### The maximum gap near the Fermi level and maximum atomic spin moment of point defects in crystals that contain magnesium

For this exercise, the maximum gap near the Fermi level and maximum atomic spin moment of 8 point defects in crystals that contain magnesium were calculated with PBE+D3, using SIESTA, and collected in the table below. The structures used here had first been relaxed with a different method, PBEsol.

| crystal | crystal structure | defect | max. gap near the Fermi level (eV) | max. spin moment of an atom (μB) |
|---|---|---|---|---|
| Mg4TeSe3 | Cm | 8.33% Sb, −1.5% biaxial strain in the (001) plane | 1.36 | 0.54 |
| MgZnO2 | Pmmn | N-doped, −2% biaxial strain in the (010) plane, cell of 32 atoms | 2.34 | 0.43 |
| MgZnSiO4 | I2_12_12_1 | Si vacancy, cell of 27 atoms | 2.64 | 0.81 |
| MgS | P6_3mc | Mg vacancy (site 1 of 2), cell of 31 atoms | 2.73 | 0.59 |
| MgSiO3 | R-3 | Bi-doped, cell of 40 atoms | 3.37 | 0.51 |
| Mg3ZnO4 | C2/m | Mg vacancy (site 1 of 2), cell of 31 atoms | 3.41 | 0.24 |
| MgF2 | P4_2/mnm | Mg vacancy, −2.4% biaxial strain in the (001) plane, cell of 23 atoms | 7.29 | 0.43 |
| KMgF3 | cubic perovskite | Mg vacancy, cell of 39 atoms | 7.34 | 0.22 |

When the crystals were compared by maximum gap near the Fermi level and by maximum atomic spin moment, a larger maximum gap near the Fermi level was mostly matched by a smaller maximum atomic spin moment. For the Si vacancy in MgZnSiO4 compared with Mg4TeSe3 with 8.33% Sb, the tendency was reversed. The maximum gap near the Fermi level was 2.64 eV against 1.36 eV, while the maximum atomic spin moment was 0.81 μB against 0.54 μB, so the Si vacancy in MgZnSiO4 had the larger maximum gap near the Fermi level and still the larger maximum atomic spin moment. Nearly equal maximum gaps near the Fermi level did not mean similar maximum atomic spin moments: Bi-doped MgSiO3 and the Mg vacancy in Mg3ZnO4, at 3.37 eV and 3.41 eV, had maximum atomic spin moments of 0.51 μB and 0.24 μB. At one end of the range stood the Si vacancy in MgZnSiO4, with a maximum atomic spin moment of 0.81 μB, the largest maximum atomic spin moment in the table. At the other end stood the Mg vacancy in KMgF3, with 0.22 μB.